Below are 7 crystals of space group Cm that contain bromine with their lattice parameter c and density, as calculated using Quantum ESPRESSO with PBE+D3(BJ).

| crystal | c (Å) | density (g/cm³) |
|---|---|---|
| Br2Cl3F3 | 6.49 | 2.839 |
| LiAlBr2Cl2 | 6.32 | 3.231 |
| AlCuBr2Cl2 | 6.55 | 3.828 |
| AlAgBr2Cl2 | 6.91 | 4.115 |
| ZnCdBr2Cl2 | 6.58 | 4.468 |
| AlAuBr2Cl2 | 7.22 | 4.849 |
| HgPBr | 5.74 | 6.056 |

Density and lattice parameter c do not appear to be related in any clear way here. Lattice parameter c increases at every step of the series AlCuBr2Cl2 6.55 Å, AlAgBr2Cl2 6.91 Å, AlAuBr2Cl2 7.22 Å, where a single element moves down its group. Of all entries, AlAuBr2Cl2 has the largest lattice parameter c at 7.22 Å, while HgPBr has the smallest at 5.74 Å. Averaged over the 4 crystals that contain aluminium, the lattice parameter c is 6.75 Å, against 6.27 Å for the rest.